Computed Young's modulus, elastic constant C44 and Poisson's ratio, crystals of space group I-42d

This table holds Young's modulus, elastic constant C44 and Poisson's ratio of 7 crystals of space group I-42d, each computed with MACE-MPA-0 using MACE.

\begin{tabular}{lrrr}
\hline
crystal & Young's modulus (GPa) & C44 (GPa) & Poisson's ratio \\
\hline
SnO2 & 25 & 9.91 & 0.316 \\
GeO2 & 47 & 18.33 & 0.204 \\
SiO2 & 64 & 21.21 & 0.069 \\
CdZnS2 & 62 & 34.26 & 0.326 \\
Mg2GeO4 & 104 & 60.82 & 0.319 \\
TiCdN2 & 127 & 64.27 & 0.350 \\
TiZnN2 & 148 & 88.31 & 0.335 \\
\hline
\end{tabular}

In most cases a higher Young's modulus comes with a higher elastic constant C44. Not every pair follows this. For SiO2 the Young's modulus is 64 GPa, for CdZnS2 it is 62 GPa, yet the elastic constant C44 of SiO2, at 21.21 GPa, is lower than the 34.26 GPa of CdZnS2.

The Young's modulus ranges from 25 GPa for SnO2 to 148 GPa for TiZnN2. Mean Young's modulus: 60 GPa for the 4 crystals that contain oxygen, 112 GPa for the rest.